# Elastic constant C33, elastic constant C11 and volume per atom of crystals of space group P-4m2

Each row of the table is one of 10 crystals of space group P-4m2. The columns give the elastic constant C33, elastic constant C11 and volume per atom. These are results of PET-OMAD-S calculations in UPET.

```
crystal     C33 (GPa)  C11 (GPa)  volume per atom (Å³)
GaIn5Bi6         44.6      61.24                28.429
MgCdTe2          45.8      56.33                33.775
AlGa2Sb4As       49.8      65.67                29.893
Zn2TeSe          76.5      98.25                25.134
ZnBeS2          128.2     151.63                16.571
Si7Ge           132.3     158.32                20.320
Zr2Al3Ga3       145.9     149.00                16.680
Al2AsN          163.9     189.60                15.688
Ga2PN           166.0     223.52                15.352
GaAlN2          269.0     362.63                10.930
```

Crystals with a higher elastic constant C11 mostly have a higher elastic constant C33 as well. The tendency does not hold for GaIn5Bi6 and MgCdTe2. The elastic constant C11 of GaIn5Bi6 is 61.24 GPa, that of MgCdTe2 is 56.33 GPa. The elastic constant C33 of GaIn5Bi6 is 44.6 GPa, that of MgCdTe2 is 45.8 GPa, so it is lower for GaIn5Bi6. Take the 3 crystals that contain nitrogen. Their elastic constants C11 average 258.58 GPa. The remaining crystals average 105.78 GPa.